For 10 point defects in crystals that contain copper, we compute the density of states near the Fermi level and outward shift of the neighbours with PBEsol, using the unnamed code, and collect the results in the table below.

| crystal | crystal structure | defect | DOS within 0.4 eV of the Fermi level (states/eV per atom) | mean outward shift of neighbours (Å) |
|---|---|---|---|---|
| Ni2Cu3AgSn2 | Pm | Ag-on-Sn antisite (site 1 of 2), cell of 32 atoms | 0.5 | -0.011 |
| CuAu5Sn6 | P-3m1 | Sn vacancy (site 3 of 3), cell of 35 atoms | 0.4 | 0.015 |
| Al4CoCu2Ir | Cmm2 | Al vacancy (site 2 of 3), cell of 31 atoms | 0.3 | -0.026 |
| La2CuIr4Si3 | P-4m2 | Ir vacancy (site 1 of 3), cell of 29 atoms | 0.6 | -0.088 |
| Al5Cu | P-3m1 | Al vacancy (site 2 of 5), cell of 47 atoms | 0.4 | -0.041 |
| Cu3AsS4 | P-43m | As-on-S antisite, cell of 32 atoms | 0.4 | 0.079 |
| Ni4CuAuSn2 | R-3m | Ni vacancy (next to 1 Au, 3 Cu, 6 Ni and 4 Sn), cell of 31 atoms | 0.5 | -0.021 |
| NbCuPd6 | P4/mmm | Pd-on-Cu antisite, cell of 32 atoms | 0.8 | 0.020 |
| ZnCuAgPt | Pmm2 | Ag-on-Zn antisite, cell of 32 atoms | 0.3 | 0.028 |
| Al2Ni3Cu3 | P-4m2 | Cu-on-Ni antisite (site 1 of 3), cell of 32 atoms | 0.4 | 0.013 |

The density of states near the Fermi level does not follow the outward shift of the neighbours in any clear way here.